Below, the formation energy and density are listed for 18 crystals of four elements. These values were obtained from calculations with PBEsol in Quantum ESPRESSO 7.5.

```
crystal      structure  formation energy (eV/atom)  density (g/cm³)
SrLa2P2Cl2          Cc                      −1.802            4.620
Al3InPN3            Pm                      −0.785            4.077
In6SbAs2P3        P3m1                      −0.146            5.241
La4HN3F2            Pm                      −2.054            6.253
Ba2VBiN4          P4mm                      −0.514            6.911
Ba2CaB2O6         R-3m                      −2.933            4.788
SrAlGeH           P3m1                      −0.553            4.174
Y2Sc3Al2N7         R3m                      −1.689            4.907
Al5BP2N4          P3m1                      −0.951            3.014
V2FeCuO7            C2                      −1.854            4.306
Sr2HfTiO6       P4/mbm                      −3.371            6.599
Cs2NaAlH6        Fm-3m                      −0.298            3.525
NbCrAlC          P-6m2                      −0.351            6.046
Li2TaAsO6          R-3                      −2.139            6.361
Zn2Cd3TeS4       I-4m2                      −0.600            5.001
Ag2PdSiO4        I-4m2                      −0.645            7.367
Cd2Ge2Br3N3         R3                      −0.101            6.016
BaCaHf2O6         Pmm2                      −3.412            7.449
```

The formation energy is highest for Cd2Ge2Br3N3 (−0.101 eV/atom) and lowest for BaCaHf2O6 (−3.412 eV/atom). When the crystals are compared by density and by formation energy, no clear connection between the two is found.